This table holds calculated ionisation energy, layer spacing and band gap for 7 sheets that contain aluminium. The method was PBE+D3(BJ), run in the unnamed code.

| crystal | form | ionisation energy (eV) | layer spacing (Å) | band gap (eV) |
|---|---|---|---|---|
| Li3AlGa2S6 | 3 layers | 6.73 | 4.97 | 2.1 |
| Al2SeS | 2 layers | 5.81 | 8.17 | 1.6 |
| MgAl2H8 | 3 layers | 7.74 | 5.72 | 4.5 |
| AlBr3 | 2 layers | 6.95 | 6.26 | 3.8 |
| AlHO2 | 2 layers | 5.74 | 5.98 | 4.5 |
| AlCl3 | 3 layers | 7.79 | 5.88 | 5.2 |
| AlGaTe2 | 2 layers | 5.17 | 8.42 | 1.3 |

The band gap ranges from 1.3 eV for AlGaTe2 to 5.2 eV for AlCl3. Where the ionisation energy is higher, the band gap is mostly larger too. Li3AlGa2S6 and AlHO2 break the tendency. With 6.73 eV, the ionisation energy of Li3AlGa2S6 is higher than the 5.74 eV of AlHO2. Its band gap, 2.1 eV, is smaller than the 4.5 eV of AlHO2.